Calculated net spin moment per atom and volume per atom for crystals that contain vanadium

We calculated the net spin moment per atom and volume per atom for 13 crystals that contain vanadium, using PBE+D3(BJ) in GPAW 26.7.0, and collected the results in the table that follows.

\begin{tabular}{lrr}
\hline
crystal & net moment per atom (μB) & volume per atom (Å³) \\
\hline
V2TeSeS2 (P3m1) & 0.265 & 18.918 \\
VPt2Te6 (C2/m) & 0.223 & 24.461 \\
HfTaVSe6 (R3) & 0.193 & 21.579 \\
VSnSe2S2 (P-3m1) & 0.188 & 20.904 \\
VPtSe3S (Pm) & 0.163 & 19.131 \\
VGeSe4 (P-3m1) & 0.156 & 20.574 \\
Hf3V2Te4Se6 (P3m1) & 0.144 & 23.971 \\
VSn2Te3Se3 (P3m1) & 0.144 & 25.553 \\
V2ReWS8 (P-6m2) & 0.117 & 16.659 \\
VSn2S6 (C2/m) & 0.113 & 20.654 \\
Hf3VS8 (P2/m) & 0.084 & 20.372 \\
VSbCl8 (Cmmm) & 0.022 & 24.830 \\
VAsCl (Amm2) & 0.000 & 17.649 \\
\hline
\end{tabular}

- V2TeSeS2 comes out with the largest net spin moment per atom in the table, 0.265 μB, while VAsCl has the smallest, 0.000 μB.
- Sorting by volume per atom leaves the net spin moments per atom scattered, so for this set there is no clear link between them.
- The 7 crystals that contain selenium have a mean net spin moment per atom of 0.179 μB, while the others average 0.093 μB.